# Densities of states near the Fermi level in crystals that contain nickel

The table holds calculated densities of states near the Fermi level. It covers 9 crystals that contain nickel. The calculations used r2SCAN in VASP. The atomic positions and cells were relaxed with PBEsol before this step. The mean atomic mass is not a calculated result. It follows from the formula.

```json
[
  {"crystal": "Be3Ni", "structure": "I4/mmm", "mean atomic mass (u)": 21, "DOS within 0.2 eV of the Fermi level (states/eV per atom)": 0.23},
  {"crystal": "Al2Ni", "structure": "I4/mmm", "mean atomic mass (u)": 38, "DOS within 0.2 eV of the Fermi level (states/eV per atom)": 0.26},
  {"crystal": "Co2NiSi6", "structure": "P-3m1", "mean atomic mass (u)": 38, "DOS within 0.2 eV of the Fermi level (states/eV per atom)": 0.21},
  {"crystal": "TiNiSi2", "structure": "Pmn2_1", "mean atomic mass (u)": 41, "DOS within 0.2 eV of the Fermi level (states/eV per atom)": 0.33},
  {"crystal": "Al2NiCu", "structure": "P2/m", "mean atomic mass (u)": 44, "DOS within 0.2 eV of the Fermi level (states/eV per atom)": 0.34},
  {"crystal": "NiBiO3", "structure": "R3c", "mean atomic mass (u)": 63, "DOS within 0.2 eV of the Fermi level (states/eV per atom)": 0.41},
  {"crystal": "TiNi2Sb", "structure": "P6_3/mmc", "mean atomic mass (u)": 72, "DOS within 0.2 eV of the Fermi level (states/eV per atom)": 0.68},
  {"crystal": "ZrNiPt2Ge4", "structure": "Pm", "mean atomic mass (u)": 104, "DOS within 0.2 eV of the Fermi level (states/eV per atom)": 0.46},
  {"crystal": "Ni2PdPt", "structure": "R3m", "mean atomic mass (u)": 105, "DOS within 0.2 eV of the Fermi level (states/eV per atom)": 0.90}
]
```

- The density of states near the Fermi level is highest for Ni2PdPt, 0.90 states/eV per atom, and lowest for Co2NiSi6, 0.21 states/eV per atom.
- There is a positive tendency. Where the mean atomic mass is higher, the density of states near the Fermi level is mostly higher too.
- Not every pair fits. For Co2NiSi6 the mean atomic mass is 38 u and the density of states near the Fermi level is 0.21 states/eV per atom. For Be3Ni they are 21 u and 0.23 states/eV per atom. The density of states near the Fermi level of Co2NiSi6 is lower, although its mean atomic mass is higher.